Below are 8 crystals of two elements with their densities of states near the Fermi level. The values come from PBE calculations run in Elk. The crystal structures were relaxed beforehand with r2SCAN. The mean atomic mass is taken from the formula of each crystal. It is not a result of the calculations.

```
crystal,structure,mean atomic mass (u),DOS within 0.2 eV of the Fermi level (states/eV per atom)
InAu2,P6_3/mmc,169.6,0.265
AlPd,CsCl type,66.7,0.316
Pd4Se,P-42_1c,100.9,0.477
BaAs2,P6/mmm,95.7,0.487
TiAu,P4/nmm,122.4,0.538
TiCd,R-3m,80.1,0.915
Nb3Ge,Pm-3n,87.8,1.412
PdRu,P4/mmm,103.7,1.544
```

The mean atomic mass does not follow the density of states near the Fermi level in any consistent way here. Among these crystals, PdRu has the highest density of states near the Fermi level (1.544 states/eV per atom) and InAu2 the lowest density of states near the Fermi level (0.265 states/eV per atom).